For 8 crystals of three elements I calculated the minimum direct gap, volume per atom and formation energy with PW91, using SIESTA 5.4.2, and collected the results below.

| crystal | structure | minimum direct gap (eV) | volume per atom (Å³) | formation energy (eV/atom) |
|---|---|---|---|---|
| LiLuO2 | I4_1/amd | 3.946 | 12.176 | -3.023 |
| TaInO4 | P2/c | 3.532 | 12.565 | -2.388 |
| ScGa3O6 | Cm | 2.374 | 11.628 | -2.301 |
| MgZnO2 | C2 | 1.938 | 12.330 | -2.120 |
| WMoO6 | P2_1 | 1.110 | 14.434 | -2.087 |
| TaAgO3 | Cmcm | 1.870 | 17.663 | -1.988 |
| Si5GeN8 | I-4 | 3.507 | 10.174 | -0.948 |
| ZnGa2Se4 | I-4 | 1.389 | 24.925 | -0.683 |

As a rule, though with exceptions, the volume per atom is smaller where the minimum direct gap is larger. This does not hold for LiLuO2 and Si5GeN8, though: the minimum direct gap of LiLuO2 is larger (3.946 eV compared with 3.507 eV), yet its volume per atom is larger than that of Si5GeN8 (12.176 Å³ compared with 10.174 Å³). TaInO4 and ScGa3O6 are another exception: TaInO4 has the larger minimum direct gap (3.532 eV against 2.374 eV), yet its volume per atom is larger (12.565 Å³ against 11.628 Å³). ZnGa2Se4 has the largest volume per atom in the table at 24.925 Å³, and Si5GeN8 the smallest at 10.174 Å³.